Calculations with PBEsol in the unnamed plane-wave code gave the density of states near the Fermi level, maximum shift of a host atom and defect formation energy of 20 oxygen interstitials, which are collected in this table.

```
crystal,crystal structure,defect,DOS within 0.4 eV of the Fermi level (states/eV per atom),max. shift of a host atom (Å),defect formation energy (eV)
CuSn,NiAs type,"O interstitial, cell of 33 atoms",0.32,0.38,-0.368
PtSn4,Ccce,"O interstitial, cell of 31 atoms",0.34,0.31,-1.631
YGa3Pt,I-4m2,"O interstitial, cell of 26 atoms",0.35,0.23,-2.381
SiGeSn2,P3m1,"O interstitial, cell of 33 atoms",0.13,0.78,-2.332
WMo8,I4/mmm,"O interstitial, cell of 28 atoms",0.65,0.24,0.113
NbN,WC type,"O interstitial, cell of 37 atoms",0.12,0.15,0.462
Ga4In2Sb3P3,Pmm2,"O interstitial, cell of 25 atoms",0.05,0.42,-1.792
LaCu7O12,Im-3,"O interstitial, cell of 41 atoms",0.46,0.48,2.314
CeAs,rock salt,"O interstitial, cell of 33 atoms",3.86,0.29,-3.386
Zr2Hf3N5,R-3m,"O interstitial, cell of 41 atoms",0.28,0.26,-0.165
LaPd2Sb2,P4/nmm,"O interstitial, cell of 31 atoms",0.42,0.42,-1.714
La2CuIr4Si3,P-4m2,"O interstitial, cell of 31 atoms",0.46,0.62,-2.037
Mn3Ni2PtSb3,P3m1,"O interstitial, cell of 37 atoms",0.34,0.40,-0.115
ZrTi4N5,I4/m,"O interstitial, cell of 31 atoms",0.38,0.39,1.334
Ge9Sn,R3m,"O interstitial, cell of 31 atoms",0.06,0.51,-1.564
Co9Ge4B2,I-42m,"O interstitial, cell of 31 atoms",0.90,0.38,0.642
Pd2PtIrSi4,Pm,"O interstitial, cell of 33 atoms",0.20,0.49,-0.958
Zr6Co4Si5Ge,Cm,"O interstitial, cell of 49 atoms",0.70,0.27,-4.189
Zr2CN,R-3m,"O interstitial, cell of 29 atoms",0.21,0.27,-0.310
TiNbGe4,F222,"O interstitial, cell of 37 atoms",0.37,0.35,-0.176
```

The largest maximum shift of a host atom in the table, 0.78 Å, was found for the O interstitial in SiGeSn2. The smallest, 0.15 Å, was found for the O interstitial in NbN. In this set of crystals, the maximum shift of a host atom gave no clear indication of the density of states near the Fermi level.

All defects were taken as neutral, with energies referred to atoms exchanged with the pure elements.